Calculation setup: HSE06, code VASP 6.6.1. The table gives density and mean nearest-neighbour distance for 8 crystals of space group Fmm2. Mean atomic mass comes from the formula alone, not from the calculations.

```
crystal	mean atomic mass (u)	density (g/cm³)	mean nearest-neighbour distance (Å)
Na4PC4N3	17.75	1.6	1.70
CdCu2SnSe2S2	72.53	5.2	2.41
Cu2HgSnSe2S2	83.56	6.0	2.41
GaAgHg2Se2S2	100.10	6.5	2.44
Ga6Cu2AsP3Te4	76.48	5.3	2.46
Ga6Cu2As3PTe4	81.97	5.5	2.49
Na2HgSnTe2S2	85.58	4.4	2.61
Cu2HgSnTe4	119.60	6.5	2.65
```

The mean nearest-neighbour distance of Cu2HgSnTe4 is the largest in the set (2.65 Å), and that of Na4PC4N3 is the smallest (1.70 Å). Sorting by mean atomic mass roughly sorts by mean nearest-neighbour distance as well, with a higher mean atomic mass usually meaning a larger mean nearest-neighbour distance. Compare Cu2HgSnSe2S2 with Ga6Cu2AsP3Te4: mean atomic mass 83.56 u against 76.48 u, so Cu2HgSnSe2S2 has the higher mean atomic mass. Its mean nearest-neighbour distance, 2.41 Å, is still smaller than the 2.46 Å of Ga6Cu2AsP3Te4.